**Computed data for crystals that contain molybdenum: formation energy and mean nearest-neighbour distance**

We calculated the formation energy and mean nearest-neighbour distance of 9 crystals that contain molybdenum with PBE in VASP 6.6.1. The table collects the results. The column of mean atomic mass comes from the formula, not from the calculations.

```
crystal             mean atomic mass (u)  formation energy (eV/atom)  mean nearest-neighbour distance (Å)
Li6MoSiO8 (Pm)                      18.4                     −2.3271                               1.7897
NiMoSiGe (P2_1/m)                   63.8                     −0.2421                               2.3574
WMo3N4 (P6_3mc)                     66.0                     −0.3762                               2.1521
Nb2Mo4N3 (C2/m)                     68.0                     −0.5241                               2.0957
ZrHf2MoN4 (Pmm2)                    75.0                     −1.3719                               2.2069
TaWMo2As2P2 (Pmm2)                  96.1                     −0.4295                               2.5111
Nb2WMo2 (I4/mmm)                   112.3                     −0.0898                               2.7694
TaMo4 (Fmmm)                       113.0                     −0.0560                               2.7309
TaNiWMo (F-43m)                    129.9                      0.0734                               2.7112
```

The formation energy is highest for TaNiWMo (0.0734 eV/atom) and lowest for Li6MoSiO8 (−2.3271 eV/atom). A higher formation energy mostly goes with a larger mean nearest-neighbour distance. Compared with Nb2WMo2, TaNiWMo has the higher formation energy (0.0734 eV/atom against −0.0898 eV/atom), yet its mean nearest-neighbour distance is smaller, at 2.7112 Å against 2.7694 Å.

These calculations do not show whether all of these crystals can be made, and some exist only on paper.